## Results for zinc-doped crystals that contain molybdenum: substitution energy, distance to the site's neighbours, density of states near the Fermi level and change in volume per atom

This table summarises the substitution energy, distance to the site's neighbours, density of states near the Fermi level and change in volume per atom of 9 zinc-doped crystals that contain molybdenum. Each value comes from a PBEsol calculation run in VASP 6.6.1.

```
crystal     crystal structure                      defect  substitution energy (eV)  mean distance to neighbours (Å)  DOS within 0.4 eV of the Fermi level (states/eV per atom)  change in volume (%)
NbPt4MoSi6                 Pm  Zn-doped, cell of 24 atoms                     1.746                           2.5389                                                        0.2                −0.098
Al10WMo                  P312  Zn-doped, cell of 48 atoms                     0.369                           2.7601                                                        0.2                −0.160
HfMo2             cubic Laves  Zn-doped, cell of 24 atoms                     0.650                           2.6547                                                        0.7                −0.489
Mo5SiB2                I4/mcm  Zn-doped, cell of 32 atoms                     1.675                           2.6132                                                        0.6                 0.297
TiAl6Mo                  C2/m  Zn-doped, cell of 24 atoms                     0.195                           2.7659                                                        0.3                −0.370
AlMoSi                 P3_212  Zn-doped, cell of 27 atoms                     1.009                           2.6621                                                        0.4                −0.096
Al5Mo                  P6_322  Zn-doped, cell of 36 atoms                     0.309                           2.7642                                                        0.2                −0.272
AlMoB                    Cmcm  Zn-doped, cell of 30 atoms                     0.386                           2.3195                                                        0.2                −0.181
Ti3Al8Mo                 Imm2  Zn-doped, cell of 24 atoms                     0.148                           2.7772                                                        0.6                −0.452
```

At 1.746 eV, the substitution energy of Zn-doped NbPt4MoSi6 is the highest in the set. At the other end, Zn-doped Ti3Al8Mo has a substitution energy of 0.148 eV. There is a broad tendency for a larger distance to the site's neighbours to go with a lower substitution energy. The tendency does not hold for Zn-doped Mo5SiB2 and Zn-doped AlMoB. The distance to the site's neighbours is 2.6132 Å for Zn-doped Mo5SiB2 and 2.3195 Å for Zn-doped AlMoB, while the substitution energy is 1.675 eV and 0.386 eV respectively, so the substitution energy of Zn-doped Mo5SiB2 is higher. Averaged over the 3 crystals that contain silicon, the substitution energy is 1.477 eV. The remaining crystals average 0.343 eV.

The energies below are for neutral defects, taking the pure elements as the source and sink of the exchanged atoms.